# Calculated mean nearest-neighbour distance and density of crystals of three elements

We used VASP 6.6.1 with r2SCAN to calculate the mean nearest-neighbour distance and density of 13 crystals of three elements. The table shows the values. Mean atomic masses are taken from the formulas, not from the calculations.

| crystal | mean atomic mass (u) | mean nearest-neighbour distance (Å) | density (g/cm³) |
|---|---|---|---|
| SiC3N4 (Pm) | 15.02 | 1.491 | 3.342 |
| RbAlO2 (Fd-3m) | 36.11 | 2.135 | 3.714 |
| Si6SnC (P-42m) | 37.40 | 2.167 | 3.327 |
| Na5In3O4 (Pmm2) | 43.62 | 2.243 | 4.066 |
| TaNb2Al9 (Immm) | 50.80 | 2.708 | 5.380 |
| V6SiAs (Pm-3) | 51.08 | 2.385 | 6.543 |
| KAgO (half-Heusler) | 54.32 | 2.606 | 4.965 |
| CoPtSi4 (R-3m) | 61.06 | 2.322 | 7.162 |
| YWN3 (C2/c) | 62.95 | 1.925 | 6.878 |
| InCuSn2 (P-6m2) | 103.95 | 2.762 | 7.309 |
| CdHg5Te6 (P31m) | 156.75 | 2.846 | 7.316 |
| InPb4Te5 (I4/mmm) | 158.16 | 3.224 | 7.701 |
| Ta2RuOs (Imm2) | 163.30 | 2.693 | 16.911 |

Where the density is higher, the mean atomic mass is usually higher too. For SiC3N4 and Si6SnC the order is not as expected. SiC3N4 has a higher density (3.342 g/cm³ against 3.327 g/cm³) and a lower mean atomic mass (15.02 u against 37.40 u). The highest density in the table is that of Ta2RuOs, 16.911 g/cm³. The lowest is that of Si6SnC, 3.327 g/cm³.